# Mean nearest-neighbour distance and effective electron mass in a set of crystals of three elements

The following table gives the mean nearest-neighbour distance and effective electron mass for 9 crystals of three elements. The values are results of PBEsol+U calculations run in VASP.

| crystal | structure | mean nearest-neighbour distance (Å) | electron mass (mₑ) |
|---|---|---|---|
| FePI | Pmn2_1 | 2.36 | 1.24 |
| Zn5PbS6 | P3m1 | 2.33 | 0.84 |
| SiCO4 | F-43m | 1.41 | 0.64 |
| CaTiO3 | cubic perovskite | 2.10 | 0.59 |
| HgSO4 | F-43m | 1.59 | 0.45 |
| Mg3Sn2O5 | I4/mmm | 2.10 | 0.27 |
| Pb2SeS | P3m1 | 2.91 | 0.27 |
| In6TeO12 | R-3 | 2.03 | 0.17 |
| Zn2TeSe | P3m1 | 2.46 | 0.12 |

The largest effective electron mass in the table belongs to FePI (1.24 mₑ), whereas the smallest effective electron mass is found for Zn2TeSe (0.12 mₑ). No clear relation between mean nearest-neighbour distance and effective electron mass can be seen in this table.